### Current results on mean nearest-neighbour distance, Poisson's ratio and Young's modulus for crystals of three elements

So far I have finished 13 crystals of three elements. The table shows their mean nearest-neighbour distance, Poisson's ratio and Young's modulus, all calculated with PBEsol in VASP.

```
crystal   structure  mean nearest-neighbour distance (Å)  Poisson's ratio  Young's modulus (GPa)
Fe2SeS3          Pm                                 2.22            0.191                  299.4
LuZrRu2     Heusler                                 2.82            0.305                  202.1
TiCu4Ir       F-43m                                 2.49            0.340                  196.0
Ti2NiRh      P4/mmm                                 2.60            0.381                  138.0
La3LuS4       Pm-3m                                 2.85            0.300                  113.0
Ca2MgPd2       Immm                                 2.81            0.308                   69.3
TlNi2S2      I4/mmm                                 2.43            0.342                   54.4
Rb2PtC2       P-3m1                                 2.16            0.307                   46.7
Hg3PbTe4      Pm-3m                                 3.06            0.353                   46.3
CdHg3S4       P-43m                                 2.54            0.378                   44.2
HgCdTe2        P3m1                                 2.82            0.354                   36.3
CdPb2Cl6      P-31m                                 2.69            0.369                   30.1
Hg3PbSe4      P-43m                                 2.71            0.437                   17.2
```

- Hg3PbTe4 comes out with the largest mean nearest-neighbour distance in the table, 3.06 Å, while the smallest mean nearest-neighbour distance, 2.16 Å, belongs to Rb2PtC2.
- In this table, the Young's modulus and the mean nearest-neighbour distance show no clear connection.
- I compared Rb2PtC2 and Hg3PbTe4, whose Young's modulus is almost the same at 46.7 GPa and 46.3 GPa. Their mean nearest-neighbour distance, however, is clearly different, 2.16 Å for the first and 3.06 Å for the second.